### The density of states near the Fermi level and volume per atom of crystals that contain tungsten

Using the unnamed code with r2SCAN+D3(BJ)-ATM, the density of states near the Fermi level and volume per atom were calculated for 9 crystals that contain tungsten, and the results are gathered in the table.

| crystal | structure | DOS within 0.2 eV of the Fermi level (states/eV per atom) | volume per atom (Å³) |
|---|---|---|---|
| WSiC2 | P3m1 | 0.342 | 11.483 |
| TaWS4 | Cm | 0.352 | 18.760 |
| W2N3 | P6_3/mmc | 0.356 | 11.250 |
| TaWTeS3 | P3m1 | 0.408 | 20.500 |
| TaWMo2P4 | Pmm2 | 0.417 | 14.632 |
| NbWSeS3 | P3m1 | 0.447 | 19.508 |
| TaWMo2N4 | Pmm2 | 0.462 | 10.231 |
| MgPt2W | P4/mmm | 0.480 | 15.322 |
| TaWMo2As4 | Pmm2 | 0.483 | 16.301 |

We find no consistent pattern linking the density of states near the Fermi level to the volume per atom in this table. A close match in density of states near the Fermi level does not guarantee a similar volume per atom. For TaWS4 and W2N3, the density of states near the Fermi level is 0.352 states/eV per atom and 0.356 states/eV per atom, while the volume per atom is 18.760 Å³ and 11.250 Å³.